A table of band gaps for crystals that contain gallium

The band gaps of 8 crystals that contain gallium were calculated with mBJ in VASP, and the results are collected in the following table. We start from structures that had already been relaxed with r2SCAN. The mean atomic mass in the table is not a result of the calculations but follows directly from the formula.

| crystal | structure | mean atomic mass (u) | band gap (eV) |
|---|---|---|---|
| Ga2InSbAs2 | P3m1 | 88 | 0.0 |
| AlGa5As6 | Cm | 69 | 1.5 |
| GaIn5N6 | P31m | 61 | 1.1 |
| ScGa2In3N6 | C2/m | 51 | 2.1 |
| Al4Ga2AsP5 | Cm | 40 | 2.2 |
| AlGa5N6 | P31m | 38 | 3.4 |
| ScGa3O6 | Cm | 35 | 4.9 |
| AlGa4BN6 | P3m1 | 33 | 3.4 |

Of all the crystals in the table, ScGa3O6 has the largest band gap, 4.9 eV, and Ga2InSbAs2 the smallest, 0.0 eV. There is a general tendency for the band gap to be smaller in crystals whose mean atomic mass is higher, even if not every pair follows it.

AlGa5As6 and GaIn5N6 go against this tendency. AlGa5As6 has the higher mean atomic mass (69 u against 61 u), yet its band gap is larger: 1.5 eV against 1.1 eV. Among the crystals, 3 contain indium. Their mean band gap is 1.1 eV, against 3.1 eV for the others.